**Crystals of space group I2_12_12_1 that contain arsenic compared by lattice parameter a and lattice parameter b**

Listed below are lattice parameter a and lattice parameter b of 8 crystals of space group I2_12_12_1 that contain arsenic. Every value was calculated with PBEsol using Quantum ESPRESSO.

| crystal | a (Å) | b (Å) |
|---|---|---|
| HgSiSbAs | 6.048 | 6.13 |
| GaInAsN | 5.211 | 5.41 |
| Ga3CuAsPTe2 | 5.742 | 5.74 |
| CdSiSbAs | 6.030 | 6.15 |
| GaInAsP | 5.746 | 5.75 |
| MgSiSbAs | 6.070 | 6.23 |
| GaInSbAs | 6.078 | 6.09 |
| ZnSiSbAs | 5.783 | 5.83 |

GaInSbAs shows the largest lattice parameter a here (6.078 Å), GaInAsN the smallest (5.211 Å). A tendency is clear: where the lattice parameter b is larger, the lattice parameter a is mostly larger too. CdSiSbAs runs against this: its lattice parameter b is larger than that of GaInSbAs (6.15 Å against 6.09 Å), yet its lattice parameter a, 6.030 Å, is smaller than the 6.078 Å of GaInSbAs. On average, the lattice parameter a is 6.002 Å for the 5 crystals that contain antimony and 5.566 Å for the others. In the series ZnSiSbAs 5.783 Å, CdSiSbAs 6.030 Å, HgSiSbAs 6.048 Å, one element is replaced by the next one down its group each time, and the lattice parameter a increases at each step.